For 14 crystals of four elements, the table gives the minimum direct gaps as calculated with r2SCAN in VASP. All structures here are relaxed beforehand with PBE. The formula gives the mean atomic mass directly, independent of the calculations.

```
crystal              minimum direct gap (eV)  mean atomic mass (u)
Al2GaBN4 (P3m1)                          3.7                  23.8
ScAl2GaO6 (R3)                           4.9                  26.5
KScTi2O6 (P4/mmm)                        2.2                  27.6
CaTiSO2 (P3m1)                           2.2                  30.4
LiAgSiO3 (Pmm2)                          1.9                  31.8
SiGe4SnN8 (C2/m)                         1.6                  39.2
K2TaNbO6 (P4/mmm)                        2.2                  44.8
BaZr2SnO6 (Pmm2)                         3.5                  53.4
Al3Ga4As4P3 (R3m)                        1.4                  53.7
AlGa3In2P6 (Cm)                          1.4                  54.3
Ba2ScTaO6 (P4/mmm)                       1.6                  59.7
Ca2Hf3PbO9 (P4/mmm)                      3.4                  64.5
MgZn2Hg3S6 (P3m1)                        0.7                  79.1
Sn4PbTe4S (R3m)                          0.4                 122.5
```

Where the mean atomic mass is higher, the minimum direct gap tends to be smaller. The tendency fails for Ca2Hf3PbO9 against SiGe4SnN8: the mean atomic mass of Ca2Hf3PbO9 is higher (64.5 u versus 39.2 u), and still its minimum direct gap is larger (3.4 eV versus 1.6 eV). We find a further counterexample in BaZr2SnO6 and KScTi2O6. The mean atomic mass of BaZr2SnO6 is higher (53.4 u compared with 27.6 u), but the minimum direct gap of BaZr2SnO6 is larger than that of KScTi2O6, at 3.5 eV against 2.2 eV. On average, the minimum direct gap is 1.1 eV for the 3 crystals that contain sulfur and 2.5 eV for the others. Of all entries, ScAl2GaO6 shows the largest minimum direct gap (4.9 eV), while Sn4PbTe4S shows the smallest minimum direct gap (0.4 eV).